In the table, 18 crystals of space group P-6m2 are given with their minimum direct gaps, which were obtained from G0W0@PBE calculations in VASP. Prior to these calculations, the structures were relaxed with PBE. The mean atomic mass is derived from the formula of each crystal rather than calculated.

```
crystal    mean atomic mass (u)  minimum direct gap (eV)
ScAlN2                    24.99                      2.7
KSrCO3F                   29.39                      6.7
Sc2BeP2S                  32.16                      2.0
SnSiO4                    35.13                      5.6
MgIn2SiO6                 37.80                      1.7
LiInO2                    38.44                      1.9
ScGa3N4                   38.77                      1.6
Na2SrSnO4                 39.54                      2.6
ScAlIn2O6                 39.76                      3.7
InAlN2                    42.45                      1.9
Sc2BeP2Te                 48.08                      2.4
BaLiP                     58.41                      1.2
ScAlBi2O6                 58.59                      2.4
HfGaN2F                   59.05                      2.4
GaInBi2O6                 69.85                      2.6
La2BeP2Te                 79.40                      2.7
La2Se2S                   93.56                      2.5
Cs3Br2Cl                  99.00                      6.8
```

For Cs3Br2Cl, a minimum direct gap of 6.8 eV is calculated, which is the largest in the table. The smallest minimum direct gap is that of BaLiP, 1.2 eV. In this table, minimum direct gap and mean atomic mass do not appear to be related in any clear way. Although the minimum direct gap is nearly the same for KSrCO3F (6.7 eV) and Cs3Br2Cl (6.8 eV), their mean atomic mass is not: 29.39 u for KSrCO3F, 99.00 u for Cs3Br2Cl.